# Calculated values of mean nearest-neighbour distance, work function and surface energy for films that contain gallium

The following table contains the calculated mean nearest-neighbour distance, work function and surface energy for 18 films that contain gallium. All values were obtained with PBE in VASP.

```
crystal	crystal structure	film	mean nearest-neighbour distance (Å)	work function (eV)	surface energy (J/m²)
GaInN2(11-20)	R-3m	6.3 Å	2.025	4.662	1.1
GaN(001)	rock salt	10.7 Å	2.116	4.696	0.8
GaW4S8(001)	F-43m	9.8 Å	2.335	4.604	0.4
GaNi2As(010)	Pmc2_1	17.4 Å	2.347	4.550	1.2
GaCo2As(001)	P2_1	9.4 Å	2.348	4.494	1.1
GaRu2P(001)	P2_1	9.7 Å	2.372	4.571	1.6
Ga2AsP(001)	C2/m	13.6 Å	2.386	4.976	0.9
Ga3Ni2(0001)	P-3m1	4.9 Å	2.500	4.591	1.2
Li2GaPTe(110)	P4/mmm	10.2 Å	2.541	4.586	0.2
Ga3Sn(010)	Cm	7.8 Å	2.605	4.248	0.2
GaInPt(110)	half-Heusler	8.8 Å	2.622	4.288	0.8
GaAu(100)	Pnma	9.3 Å	2.627	4.286	0.7
MnGa(110)	P4/mmm	11.5 Å	2.628	4.549	1.4
GaSe(11-20)	NiAs type	3.8 Å	2.643	4.460	0.1
TiGaSb(100)	Fdd2	6.7 Å	2.702	4.127	1.1
Ti3Al2Ga(001)	P2/m	6.9 Å	2.771	4.328	1.7
ZrGa3(100)	I4/mmm	7.8 Å	2.771	4.178	1.4
Sc4GaIn(11-20)	P-6m2	5.0 Å	2.923	3.460	1.1
```

Of the crystals in the table, Ga2AsP(001) had the largest work function (4.976 eV) and Sc4GaIn(11-20) the smallest work function (3.460 eV). In most cases, a larger work function was accompanied by a smaller mean nearest-neighbour distance. An exception was Li2GaPTe(110), whose work function of 4.586 eV exceeded the 4.494 eV of GaCo2As(001), while its mean nearest-neighbour distance of 2.541 Å was larger than the 2.348 Å of GaCo2As(001). For the 3 crystals that contain indium, the work function averaged 4.137 eV. The other crystals averaged 4.483 eV.